# Volume per atom and density of crystals with the zinc-blende structure

For 11 crystals with the zinc-blende structure, the volume per atom and density given here were calculated with revPBE+D4, using GPAW 26.7.0. The mean atomic mass is included for comparison. It follows from the formula and was not calculated.

| crystal | volume per atom (Å³) | density (g/cm³) | mean atomic mass (u) |
|---|---|---|---|
| CdTe | 34.2 | 5.834 | 120.0 |
| HgSe | 29.5 | 7.863 | 139.8 |
| CuI | 26.8 | 5.902 | 95.2 |
| ZnSe | 22.5 | 5.329 | 72.2 |
| GaF | 22.1 | 3.335 | 44.4 |
| BeTe | 21.7 | 5.220 | 68.3 |
| YN | 17.8 | 4.808 | 51.5 |
| BeSe | 16.7 | 4.372 | 44.0 |
| MnS | 14.8 | 4.884 | 43.5 |
| BeS | 13.9 | 2.452 | 20.5 |
| BAs | 13.3 | 5.368 | 42.9 |

The volume per atom ranges from 13.3 Å³ for BAs to 34.2 Å³ for CdTe. Where the volume per atom is larger, the mean atomic mass is mostly higher as well. Not every pair follows the pattern. For CdTe and HgSe, the volumes per atom are 34.2 Å³ and 29.5 Å³, so CdTe has the larger volume per atom, yet the mean atomic masses are 120.0 u and 139.8 u, and the mean atomic mass of CdTe is the lower one. For BeS 13.9 Å³, BeSe 16.7 Å³, BeTe 21.7 Å³, where a single element moves down its group, the volume per atom rises from each crystal to the next.